For 10 crystals of space group P2/m that contain nitrogen, the formation energy, volume per atom and lattice parameter b were calculated with PBEsol in VASP, and the results are collected in the following table.

```
crystal       formation energy (eV/atom)  volume per atom (Å³)  b (Å)
BaSrBrN                          -1.3718                 26.25  3.990
ScInN2                           -0.9302                 11.90  3.241
YSc4BN6                          -1.3293                 11.11  3.060
ZrHf2TiN4                        -1.9446                 11.02  3.153
Hf3Mo3CN5                        -1.0734                 10.76  3.121
Sc4AlGa2InN8                     -1.1422                 10.72  3.091
NbMo3N4                          -0.7923                  9.99  2.858
AlGa3InN5                        -0.3018                  9.81  3.022
VMo3N4                           -0.7976                  9.48  2.809
TiCrN2                           -1.2673                  8.89  2.963
```

- As a rule, though not without exceptions, the crystals with the larger volumes per atom are also those with the larger lattice parameters b.
- The tendency does not hold for YSc4BN6 and Hf3Mo3CN5. Here YSc4BN6 has the larger volume per atom (11.11 Å³, against 10.76 Å³ for Hf3Mo3CN5), but its lattice parameter b, 3.060 Å, is smaller than the 3.121 Å found for Hf3Mo3CN5.
- Of all entries, the volume per atom of BaSrBrN is the largest, with 26.25 Å³. The volume per atom of TiCrN2 is the smallest, with 8.89 Å³.